For 7 crystals of two elements, the table gives the density of states near the Fermi level and density of states at the Fermi level as calculated with WC in FLEUR. All structures come from a prior relaxation with PBEsol. We take the mean atomic mass from the formula, not from the calculations.

```
crystal    structure  mean atomic mass (u)  DOS within 0.2 eV of the Fermi level (states/eV per atom)  DOS at the Fermi level (states/eV per atom)
TaCo2    cubic Laves                 99.61                                                       1.54                                         1.58
NbCo2    cubic Laves                 70.26                                                       1.55                                         1.48
FeNi3     Cu3Au type                 57.98                                                       0.74                                         0.76
HfN         wurtzite                 96.25                                                       0.67                                         0.71
CdTe       rock salt                120.00                                                       0.44                                         0.50
CoSi2       fluorite                 38.37                                                       0.34                                         0.34
HfN      zinc blende                 96.25                                                       0.32                                         0.32
```

Most crystals that have a higher density of states near the Fermi level also show a higher density of states at the Fermi level. Compare NbCo2 with TaCo2: NbCo2 has the higher density of states near the Fermi level, 1.55 states/eV per atom against 1.54 states/eV per atom, while its density of states at the Fermi level of 1.48 states/eV per atom is lower than the 1.58 states/eV per atom of TaCo2. At the top of the range for density of states at the Fermi level stands TaCo2 with 1.58 states/eV per atom. At the bottom stands HfN (zinc blende) with 0.32 states/eV per atom. On average, the density of states at the Fermi level comes to 1.13 states/eV per atom for the 3 crystals that contain cobalt and to 0.57 states/eV per atom for the rest.